Calculations with PBE in PySCF gave the densities of states near the Fermi level shown here. The table contains 15 crystals that contain tantalum. The structures used here come from an earlier relaxation with PBEsol. Unlike the other columns, the mean atomic mass is fixed by the formula.

\begin{tabular}{lrrr}
\hline
crystal & structure & mean atomic mass (u) & DOS within 0.2 eV of the Fermi level (states/eV per atom) \\
\hline
Ta6AlPt & Pm-3 & 163.5 & 1.15 \\
TaWGe4 & P4/mmm & 109.2 & 0.28 \\
TaPtSi2 & Pmn2\_1 & 108.0 & 0.52 \\
TaNbSi & P3m1 & 100.6 & 0.47 \\
TaN & rock salt & 97.5 & 0.40 \\
TaNbN & P3m1 & 96.0 & 0.38 \\
TaNbC & P3m1 & 95.3 & 0.28 \\
TaCo3 & Cu3Au type & 89.4 & 0.89 \\
TiTaFe2 & Heusler & 85.1 & 0.72 \\
TaNbCo4 & F-43m & 84.9 & 1.49 \\
TaNbSi2 & Heusler & 82.5 & 0.76 \\
TaWSi4 & P4/mmm & 79.5 & 0.20 \\
TaMoN2 & P-3m1 & 76.2 & 0.40 \\
TaAlC2 & P3m1 & 58.0 & 0.12 \\
K2TaCl6 & Fm-3m & 52.4 & 0.80 \\
\hline
\end{tabular}

The largest value of the density of states near the Fermi level is 1.49 states/eV per atom, for TaNbCo4. The smallest is 0.12 states/eV per atom, for TaAlC2. These data show no clear dependence of the mean atomic mass on the density of states near the Fermi level.